## Band gap and ionisation energy of films that contain phosphorus

For 12 films that contain phosphorus, the band gap and ionisation energy were calculated with r2SCAN in GPAW and are given in the table.

| crystal | crystal structure | film | band gap (eV) | ionisation energy (eV) |
|---|---|---|---|---|
| BiPO4(001) | Cmcm | 7.2 Å | 4.580 | 7.424 |
| Al5AsP4(100) | Imm2 | 3.9 Å | 2.585 | 6.212 |
| AlP(11-20) | wurtzite | 15.4 Å | 2.251 | 5.942 |
| B6P(0001) | R-3m | 7.9 Å | 1.456 | 5.699 |
| AlGeP(11-20) | P3m1 | 3.9 Å | 1.301 | 5.459 |
| Al2PN(11-20) | P3m1 | 8.6 Å | 1.554 | 5.229 |
| In3AsP2(010) | Imm2 | 6.3 Å | 0.740 | 5.228 |
| Al4SbAs2P(11-20) | P3m1 | 10.2 Å | 1.410 | 5.219 |
| InBP2(11-20) | R3m | 7.3 Å | 0.790 | 5.176 |
| Sr2Au2AsP(11-20) | P-6m2 | 4.4 Å | 0.923 | 3.693 |
| BaCdPF(100) | P4/nmm | 13.1 Å | 1.404 | 3.691 |
| Ba2TlPCl2(11-20) | P-6m2 | 6.6 Å | 0.289 | 2.715 |

Crystals with a larger band gap tend to have a higher ionisation energy. BaCdPF(100) has a larger band gap than In3AsP2(010), 1.404 eV against 0.740 eV. Its ionisation energy is nevertheless lower, 3.691 eV against 5.228 eV. A similar exception appears for Al4SbAs2P(11-20) relative to AlGeP(11-20). Its band gap is larger (1.410 eV against 1.301 eV), while its ionisation energy is lower (5.219 eV against 5.459 eV). Of all entries, BiPO4(001) has the largest band gap (4.580 eV) and Ba2TlPCl2(11-20) the smallest band gap (0.289 eV).